For 7 crystals of 5 elements, the table reports effective hole mass and density. All entries come from LDA calculations run in VASP. Volumes from LDA are usually slightly smaller than measured ones, which makes densities slightly too high.

| crystal | hole mass (mₑ) | density (g/cm³) |
|---|---|---|
| AlAgH2CO5 (Imma) | 2.7 | 4.02 |
| MgZnCd4SeS5 (Pm) | 0.3 | 4.63 |
| AlGa6InAs6P2 (Cm) | 0.1 | 5.02 |
| Ba3TaGa3Si2O14 (P321) | 3.0 | 5.64 |
| Sr3ZrHfTiO9 (Amm2) | 1.3 | 6.20 |
| Rb2KTaNb2O9 (P3m1) | 1.4 | 6.27 |
| BaSrAgSbO6 (I-4) | 1.6 | 6.80 |

Between density and effective hole mass, the table shows no evident link. At 6.80 g/cm³, the density of BaSrAgSbO6 is the highest listed. AlAgH2CO5 sits at the other end with 4.02 g/cm³.